Calculated outward shift of the neighbours, maximum shift of a host atom and defect formation energy of point defects in crystals that contain zinc

For 7 point defects in crystals that contain zinc, the outward shift of the neighbours, maximum shift of a host atom and defect formation energy were calculated with PBE, using VASP 6.6.1, and are given below.

| crystal | crystal structure | defect | mean outward shift of neighbours (Å) | max. shift of a host atom (Å) | defect formation energy (eV) |
|---|---|---|---|---|---|
| Zn5CdSe2S4 | P3m1 | Se-on-Zn antisite (site 5 of 5), cell of 36 atoms | 0.2 | 0.2 | 3.43 |
| Zn2Cd3HgSe6 | P3m1 | Zn vacancy (site 1 of 2), cell of 35 atoms | 0.0 | 0.3 | 3.00 |
| MgZn2O3 | Cm | Mg vacancy (site 1 of 2), cell of 23 atoms | 0.2 | 0.2 | 7.93 |
| Mg3Zn5O8 | Pm | Mg-on-Zn antisite (site 2 of 5), cell of 32 atoms | 0.0 | 0.0 | -2.46 |
| Zn2HgSn3P6 | P-4m2 | Hg-on-Zn antisite, cell of 24 atoms | 0.1 | 0.2 | 1.04 |
| Mg3Zn4O7 | R3m | Mg vacancy (site 1 of 3), cell of 41 atoms | 0.3 | 0.3 | 8.11 |
| ScZnInO4 | R3m | Sc-on-In antisite, cell of 28 atoms | 0.0 | 0.1 | -4.48 |

Crystals with a larger outward shift of the neighbours mostly had a higher defect formation energy as well. The tendency did not hold for the Hg-on-Zn antisite in Zn2HgSn3P6 and the Zn vacancy in Zn2Cd3HgSe6. The Hg-on-Zn antisite in Zn2HgSn3P6 had an outward shift of the neighbours of 0.1 Å and a defect formation energy of 1.04 eV, while the Zn vacancy in Zn2Cd3HgSe6 had 0.0 Å and 3.00 eV, so the larger outward shift of the neighbours came with the lower defect formation energy. The calculated defect formation energy was highest for the Mg vacancy in Mg3Zn4O7 (8.11 eV) and lowest for the Sc-on-In antisite in ScZnInO4 (-4.48 eV).